Band gaps of crystals of space group R3 that contain oxygen

The band gaps listed here for 12 crystals of space group R3 that contain oxygen are calculated values (PBE+rVV10L, VASP). All crystal structures had been relaxed with PBE before these calculations. The mean atomic mass is given by the formula rather than calculated.

| crystal | band gap (eV) | mean atomic mass (u) |
|---|---|---|
| VCrO3 | 0.0 | 30.19 |
| Ti3InO6 | 0.0 | 35.44 |
| TiIn3O6 | 0.0 | 48.83 |
| Na3LiNb2Sb2O12 | 2.5 | 34.86 |
| NaLi3Nb2Sb2O12 | 2.6 | 33.26 |
| NaLiNbSbO6 | 2.6 | 34.06 |
| Li2NbSbO6 | 2.6 | 32.45 |
| AlGa3O6 | 3.0 | 33.21 |
| ScAlGa2O6 | 3.7 | 30.74 |
| Sc5Ga3O12 | 3.9 | 31.30 |
| Sc3AlO6 | 4.3 | 25.78 |
| Sc2AlGaO6 | 4.5 | 28.26 |

With almost equal mean atomic masses, 30.19 u for VCrO3 and 30.74 u for ScAlGa2O6, the two crystals still differ clearly in band gap: 0.0 eV against 3.7 eV. In this table, a higher mean atomic mass usually comes with a smaller band gap. An exception: NaLi3Nb2Sb2O12 has a higher mean atomic mass than VCrO3 (33.26 u against 30.19 u), yet its band gap is larger (2.6 eV against 0.0 eV). Averaged over the 4 crystals that contain scandium, the band gap is 4.1 eV, against 1.7 eV for the rest.